**Results for crystals of space group P4/mmm that contain iridium: transverse speed of sound, Young's modulus and density**

The following table holds calculated values of the transverse speed of sound, Young's modulus and density for 10 crystals of space group P4/mmm that contain iridium. The calculations were done with PET-OMat-S in UPET.

```
crystal     transverse speed of sound (km/s)  Young's modulus (GPa)  density (g/cm³)
PdIrSi2                                 1.12                  38.73            10.60
TaIr                                    2.28                 265.38            19.20
Co2AgIr                                 2.33                 182.36            12.71
Ti2CuIr                                 2.35                 148.49             9.91
TiTaIr2                                 2.39                 248.60            16.36
NiIrSi4                                 2.44                 114.18             6.96
Ni2IrRuSi8                              2.70                 122.15             6.12
CoIr                                    2.98                 360.42            16.54
AlRh2Ir                                 3.09                 305.95            12.59
TaCo2Ir                                 3.16                 386.79            15.52
```

A tendency can be seen for the density to be higher where the Young's modulus is higher. An exception is seen with TaCo2Ir and TaIr: TaCo2Ir has the higher Young's modulus (386.79 GPa against 265.38 GPa), yet its density (15.52 g/cm³) is lower than that of TaIr (19.20 g/cm³).